The maximum shift of a host atom and outward shift of the neighbours of 10 point defects in crystals that contain gallium were calculated with UPET at the PET-OMat-S level and are collected in the table.

| crystal | crystal structure | defect | max. shift of a host atom (Å) | mean outward shift of neighbours (Å) |
|---|---|---|---|---|
| AlGa3B2P6 | Cm | Ga vacancy (site 1 of 2), cell of 35 atoms | 0.66 | −0.30 |
| GaB6As | C2 | B vacancy (site 11 of 12), cell of 31 atoms | 1.12 | −0.18 |
| Al2Ga3As5 | Imm2 | As vacancy (site 1 of 3), cell of 29 atoms | 0.56 | −0.17 |
| Al2GaIn2P5 | Imm2 | Al-on-In antisite, cell of 30 atoms | 0.16 | −0.15 |
| Al3GaIn4Se12 | R3 | In vacancy (site 1 of 4), cell of 39 atoms | 0.57 | −0.13 |
| AlGaInP3 | P3m1 | P vacancy (next to 1 Al and 3 Ga), cell of 23 atoms | 0.27 | −0.10 |
| ScAl2GaN4 | Pm | N vacancy (next to 1 Al, 1 Ga and 2 Sc), cell of 31 atoms | 0.19 | −0.09 |
| AlGa3In2P6 | P3m1 | Ga vacancy (site 3 of 3), cell of 35 atoms | 0.14 | −0.03 |
| GaIn3As3P | Pmm2 | As-on-Ga antisite, cell of 32 atoms | 0.11 | 0.10 |
| Ga3As2P | Imm2 | As-on-Ga antisite (next to 2 As and 2 P), cell of 30 atoms | 0.19 | 0.13 |

The largest maximum shift of a host atom belongs to the B vacancy in GaB6As (1.12 Å), the smallest maximum shift of a host atom to the As-on-Ga antisite in GaIn3As3P (0.11 Å). On the whole, the outward shift of the neighbours is smaller where the maximum shift of a host atom is larger. Compare the P vacancy in AlGaInP3 and the Al-on-In antisite in Al2GaIn2P5: 0.27 Å against 0.16 Å for the maximum shift of a host atom, but −0.10 Å against −0.15 Å for the outward shift of the neighbours, so the outward shift of the neighbours of the P vacancy in AlGaInP3 is larger despite its larger maximum shift of a host atom. Likewise, the As-on-Ga antisite in Ga3As2P has a larger maximum shift of a host atom than the Ga vacancy in AlGa3In2P6 (0.19 Å and 0.14 Å respectively), although the outward shift of the neighbours of the As-on-Ga antisite in Ga3As2P, 0.13 Å, is larger than that of the Ga vacancy in AlGa3In2P6, −0.03 Å. The 6 crystals that contain phosphorus have a mean maximum shift of a host atom of 0.26 Å, against 0.61 Å for the rest.